I calculated the minimum direct gap and electron affinity of 6 sheets that contain chlorine with PBEsol, running VASP, and set out the values in the table below. I did not relax the structures with the method used for the properties but beforehand, with PBE.

| crystal | minimum direct gap (eV) | electron affinity (eV) |
|---|---|---|
| MgBeCl4 | 5.85 | 2.134 |
| Mg2ZnCl6 | 4.70 | 3.292 |
| MgZnCl4 | 4.51 | 3.517 |
| Ca2ZnCl6 | 4.35 | 3.689 |
| MgCdCl4 | 4.10 | 3.875 |
| ZnCd2Cl6 | 3.90 | 4.031 |

No crystal in the table exceeds ZnCd2Cl6 in electron affinity (4.031 eV), and none falls below MgBeCl4 (2.134 eV). The ranking by electron affinity is the exact reverse of the ranking by minimum direct gap.